**Computed distance to the site's neighbours, change in volume per atom and maximum gap near the Fermi level of selected point defects in crystals that contain indium**

Listed are 8 point defects in crystals that contain indium together with their distance to the site's neighbours, change in volume per atom and maximum gap near the Fermi level. The values were calculated in the unnamed plane-wave code with r2SCANh.

```
crystal     crystal structure                      defect  mean distance to neighbours (Å)  change in volume (%)  max. gap near the Fermi level (eV)
In3AgP2Se2              P-4m2  Tl-doped, cell of 32 atoms                             2.60                   0.4                                 0.9
ZnIn2SnAs4              I-42m   P-doped, cell of 32 atoms                             2.52                  -0.7                                 0.7
InCuSe2                 I-42d  Re-doped, cell of 32 atoms                             2.41                  -1.7                                 0.6
CrIn2TeO8                Cmmm   N-doped, cell of 24 atoms                             1.65                   0.6                                 1.7
MgInAg2F7                Imma  Hg-doped, cell of 44 atoms                             2.32                  -0.1                                 2.0
GaInTe2                I4/mcm                     6.25% S                             2.30                  -1.1                                 0.4
InAs              zinc blende                     6.25% B                             2.17                  -4.1                                 0.6
InN                  wurtzite  Na-doped, cell of 48 atoms                             2.35                   0.8                                 0.4
```

Comparing the maximum gap near the Fermi level with the change in volume per atom across the table reveals no evident trend.